**Crystals of three elements: transverse speed of sound, formation energy, Young's modulus and minimum optical phonon frequency**

The table below lists the transverse speed of sound, formation energy, Young's modulus and minimum optical phonon frequency of 20 crystals of three elements, calculated with PBE in the unnamed code.

| crystal | structure | transverse speed of sound (km/s) | formation energy (eV/atom) | Young's modulus (GPa) | min. optical phonon at Γ (cm⁻¹) |
|---|---|---|---|---|---|
| Rb2TaCl6 | Fm-3m | 1.218 | -1.6698 | 13 | 26.12 |
| HfSiO4 | F-43m | 2.621 | -3.0275 | 62 | 49.24 |
| GaInS2 | P4/mmm | 2.189 | -0.3859 | 63 | 54.21 |
| Cd2SnSe3 | P-3m1 | 1.959 | -0.4764 | 65 | 41.60 |
| HfPdBi | I4mm | 1.426 | -0.3284 | 68 | 48.78 |
| AlGa4Sb5 | I-4m2 | 2.390 | -0.1616 | 71 | 43.50 |
| MgCo2O3 | P3m1 | 2.454 | -1.2739 | 75 | 74.21 |
| MgZnO2 | P-4m2 | 3.258 | -2.0114 | 117 | 180.05 |
| HfVSi2 | Pmmm | 2.712 | -0.3070 | 150 | -84.96 |
| TiSiC2 | P-4m2 | 4.202 | -0.0745 | 166 | 260.24 |
| CdCo6Ge6 | P6/mmm | 2.758 | -0.1056 | 172 | -107.93 |
| Ga3InO6 | R3 | 3.396 | -1.7050 | 196 | 131.58 |
| FeCo2Si | Heusler | 3.424 | -0.3512 | 232 | 235.43 |
| Ti2Sn3O10 | P4_2/mnm | 4.027 | -2.1533 | 239 | 74.09 |
| VCo2Si | Heusler | 3.593 | -0.4319 | 243 | 232.12 |
| Zr3Ge3N8 | R-3m | 4.109 | -0.5364 | 253 | -76.52 |
| Al3InO6 | R3 | 4.666 | -2.5631 | 275 | 169.24 |
| NbWMo2 | Cmm2 | 3.037 | -0.0539 | 286 | 100.33 |
| Sc4AlN5 | I4/mmm | 6.090 | -1.6853 | 370 | -90.79 |
| Ta2NbC3 | P-3m1 | 4.167 | -0.6487 | 516 | 103.08 |

Among these crystals, the highest transverse speed of sound belongs to Sc4AlN5, at 6.090 km/s, and the lowest to Rb2TaCl6, at 1.218 km/s. In general, a higher Young's modulus goes with a higher transverse speed of sound in this table, though not in every case. This does not hold for NbWMo2 and TiSiC2. The Young's modulus of NbWMo2 is higher (286 GPa against 166 GPa), while its transverse speed of sound is lower (3.037 km/s against 4.202 km/s). A mean transverse speed of sound of 4.382 km/s holds for the 3 crystals that contain aluminium, against 2.974 km/s for all others.

Imaginary phonon frequencies appear in the table as negative values, and their presence means that the structure is not stable in this form.